# Screening results: maximum atomic spin moment and density of states near the Fermi level for point defects in crystals that contain nickel

Using VASP with BEEF-vdW, we computed the maximum atomic spin moment and density of states near the Fermi level for a set of 7 point defects in crystals that contain nickel, listed in the table that follows. The crystal structures were relaxed beforehand with r2SCAN.

| crystal | crystal structure | defect | max. spin moment of an atom (μB) | DOS within 0.4 eV of the Fermi level (states/eV per atom) |
|---|---|---|---|---|
| Al6Co3NiRu2 | Pmmm | Al-on-Co antisite (site 1 of 2), cell of 24 atoms | 0.41 | 0.41 |
| Ni3Pt | Cu3Au type | Ir-doped, cell of 32 atoms | 0.77 | 1.50 |
| Ni8Ge | I4/mmm | Ni vacancy (next to 1 Ge and 11 Ni), cell of 26 atoms | 0.42 | 1.44 |
| FeNiPt2 | P4/mmm | Co-doped, cell of 32 atoms | 3.15 | 0.96 |
| CoNi9Pd2 | P4/mmm | Pd vacancy, cell of 47 atoms | 1.84 | 1.41 |
| FeNi3 | Cu3Au type | Mn-doped, cell of 32 atoms | 3.09 | 0.89 |
| MnNi3 | Cu3Au type | Pt-doped, cell of 32 atoms | 3.33 | 1.05 |

Sorting by density of states near the Fermi level leaves the maximum atomic spin moment without a clear pattern. The density of states near the Fermi level spans from 0.41 states/eV per atom for the Al-on-Co antisite in Al6Co3NiRu2 up to 1.50 states/eV per atom for Ir-doped Ni3Pt.